### Results for crystals that contain zirconium: density and mean nearest-neighbour distance

For 12 crystals that contain zirconium, the density and mean nearest-neighbour distance were calculated with LDA, using CP2K, and are collected in the table below.

```
crystal     structure  density (g/cm³)  mean nearest-neighbour distance (Å)
ZrCr2MoN4       P-3m1              7.9                                 2.06
Zr2AsN         P4/mmm              7.2                                 2.50
Zr2Pb3Se7      I4/mmm              7.0                                 2.68
ZrTiSn2O6       Fm-3m              6.2                                 2.12
Zr3Si2         P4/mbm              6.2                                 2.61
Zr2Pb3S7       I4/mmm              6.0                                 2.57
ZrMoSi4            P2              5.8                                 2.55
Zr2Se3S          P3m1              5.4                                 2.61
Zr2CdHgS6         R32              5.3                                 2.47
ZrSi5Ge2C4         R3              4.3                                 1.98
ZrTiAl6        P4/nmm              4.0                                 2.74
ZrTiN2O          I4mm              4.0                                 1.91
```

In this table, the mean nearest-neighbour distance and the density show no clear relation to each other. Zr2AsN and Zr2CdHgS6 have nearly the same mean nearest-neighbour distance (2.50 Å and 2.47 Å), but clearly different values of density: 7.2 g/cm³ and 5.3 g/cm³. No crystal in the table has a mean nearest-neighbour distance above that of ZrTiAl6, which is 2.74 Å, and none has one below that of ZrTiN2O, which is 1.91 Å.